## Electron mean free path at 300 K and Poisson's ratio for crystals of three elements

The calculations covered 13 crystals of three elements. They were done in the unnamed plane-wave code with r2SCAN. The table records the electron mean free path at 300 K and Poisson's ratio for each.

```
crystal            electron mean free path at 300 K (nm)  Poisson's ratio
Li2ZnAl (F-43m)                                     18.0           0.1684
Li2TiAl (Heusler)                                    3.1           0.1821
ZrHfC2 (P4/mmm)                                     23.2           0.1949
Ti2AlB (P6_3/mmc)                                    4.2           0.2176
Ca3GeN (Pm-3m)                                       3.8           0.2281
TaAlIr2 (P4/mmm)                                    18.4           0.2754
Al2CoCu (Heusler)                                   10.9           0.3026
InCu2Sb (P-6m2)                                     15.8           0.3169
TiAlAg2 (P4mm)                                       8.3           0.3172
TiAlNi2 (Heusler)                                    2.4           0.3208
TaNbC2 (P-4m2)                                       6.6           0.3345
TaNbMo2 (Heusler)                                   15.7           0.3482
TaNbSi (P3m1)                                        7.7           0.3865
```

No clear pattern connected Poisson's ratio with electron mean free path at 300 K among these crystals. The Poisson's ratio was highest for TaNbSi (0.3865) and lowest for Li2ZnAl (0.1684). The mean Poisson's ratio was 0.3564 for the 3 crystals that contain niobium. It was 0.2524 for all other crystals. The Poisson's ratio was almost equal for InCu2Sb (0.3169) and TiAlNi2 (0.3208). The electron mean free path at 300 K was not: 15.8 nm and 2.4 nm.